Each row of the table belongs to one of 7 crystals of two elements and gives shear modulus, formation energy, elastic constant C11 and bulk modulus, calculated with r2SCAN+rVV10 in the unnamed plane-wave code.

```
crystal    structure  shear modulus (GPa)  formation energy (eV/atom)  C11 (GPa)  bulk modulus (GPa)
Al2O3            R-3                  143                      −3.291      496.1              213.86
BN             P-6m2                  101                      −1.410      931.5              146.01
SiGe     zinc blende                   64                       0.013      150.4               86.41
InTe        P6_3/mmc                   13                      −0.438       56.3               22.70
Bi5Sb3           R3m                   20                      −0.002       86.4               37.53
Al2S3           R-3c                   61                      −1.304      196.3              108.31
PbS        rock salt                   33                      −0.736      148.8               60.54
```

As a rule, a higher bulk modulus goes with a lower formation energy in this table. SiGe runs against this: its bulk modulus is higher than that of InTe (86.41 GPa against 22.70 GPa), yet its formation energy, 0.013 eV/atom, is higher than the −0.438 eV/atom of InTe.